Crystals of space group P3m1: density, formation energy, bulk modulus and transverse speed of sound

This table holds 15 crystals of space group P3m1. Each row gives the density, formation energy, bulk modulus and transverse speed of sound, calculated with r2SCAN in the unnamed plane-wave code.

```
crystal	density (g/cm³)	formation energy (eV/atom)	bulk modulus (GPa)	transverse speed of sound (km/s)
AlCuAgIr	11.3	-0.14	162	2.434
GaIn2N3	6.7	-0.21	152	3.149
GaBP2	3.7	-0.22	113	4.757
AlGaIn4N6	6.3	-0.36	155	3.237
K2GeSnSb2	4.1	-0.37	26	1.984
AlGa2In3N6	6.2	-0.44	163	3.471
ScIn3N4	6.1	-0.55	142	2.989
Zn5CdTe5S	5.5	-0.57	50	1.997
Ta2NbVC2	11.1	-0.63	249	3.417
Zn2CdHgS4	5.3	-0.72	66	2.072
AlAgS2	4.5	-0.86	85	2.759
V2WCN2	9.8	-0.87	358	5.223
Ta2WCN2	15.2	-0.90	368	4.135
Y3Sc2InAs6	5.5	-1.43	83	2.929
MgZrN2	4.7	-1.52	177	3.977
```

The transverse speed of sound and the bulk modulus tend to rise together. A higher transverse speed of sound usually goes with a higher bulk modulus. An exception is GaBP2 against AlCuAgIr: GaBP2 has the higher transverse speed of sound of the two (4.757 km/s against 2.434 km/s), yet its bulk modulus of 113 GPa is lower than that of AlCuAgIr (162 GPa). Group the crystals. Those that contain carbon (3 of them) average 4.258 km/s in transverse speed of sound. The remaining ones average 2.980 km/s.